Notes on elastic constant C11, elastic constant C33 and Fermi velocity of crystals of space group I4/mmm that contain aluminium

The table below lists the elastic constant C11, elastic constant C33 and Fermi velocity of 7 crystals of space group I4/mmm that contain aluminium, which I calculated with r2SCAN in the unnamed code.

| crystal | C11 (GPa) | C33 (GPa) | mean Fermi velocity (×10⁵ m/s) |
|---|---|---|---|
| AlCu2 | 164.4 | 213.1 | 10.959 |
| Al3Mo | 168.9 | 278.8 | 3.602 |
| Al2Pt | 179.0 | 377.7 | 9.982 |
| Al2Co | 189.6 | 223.9 | 3.285 |
| TiAl3 | 209.5 | 236.6 | 4.972 |
| TaAl3 | 270.7 | 302.0 | 3.377 |
| Cr2Al | 376.2 | 303.4 | 2.993 |

Sorting by elastic constant C11 roughly reverses the order by Fermi velocity, since higher elastic constants C11 tend to come with lower Fermi velocities. I note Al2Pt against Al3Mo as an exception: the elastic constant C11 is 179.0 GPa vs. 168.9 GPa, so the elastic constant C11 of Al2Pt is higher, while its Fermi velocity, 9.982 ×10⁵ m/s, is higher than the 3.602 ×10⁵ m/s I get for Al3Mo. Of all entries, AlCu2 comes out with the highest Fermi velocity (10.959 ×10⁵ m/s). The lowest Fermi velocity is that of Cr2Al, at 2.993 ×10⁵ m/s.